Density and lattice parameter a calculated for crystals of space group I-42d

Listed below are the density and lattice parameter a of 14 crystals of space group I-42d. The values were calculated with the unnamed plane-wave code at the HISS level.

| crystal | density (g/cm³) | a (Å) |
|---|---|---|
| SiO2 | 2.147 | 5.040 |
| CdSiP2 | 4.010 | 5.664 |
| ZnGeP2 | 4.203 | 5.440 |
| MgGeAs2 | 4.210 | 5.941 |
| LiGaSe2 | 4.227 | 5.848 |
| MgGeSb2 | 4.573 | 6.400 |
| ScCuTe2 | 4.906 | 6.247 |
| CdSiAs2 | 5.110 | 5.879 |
| SiPbP2 | 5.534 | 6.660 |
| CdGeAs2 | 5.602 | 5.943 |
| ZnPbP2 | 5.918 | 5.712 |
| InCuTe2 | 5.965 | 6.222 |
| MgGeBi2 | 6.337 | 6.587 |
| TlCuTe2 | 7.025 | 6.263 |

A broad positive correlation between lattice parameter a and density is observed, with a larger lattice parameter a mostly going together with a higher density. This tendency is not followed by MgGeSb2 and ZnPbP2. Although the lattice parameter a of MgGeSb2 is larger (6.400 Å against 5.712 Å), its density of 4.573 g/cm³ is lower than the 5.918 g/cm³ of ZnPbP2. Although the lattice parameters a of ScCuTe2 and TlCuTe2 are almost equal, at 6.247 Å and 6.263 Å, their densities differ markedly, at 4.906 g/cm³ and 7.025 g/cm³.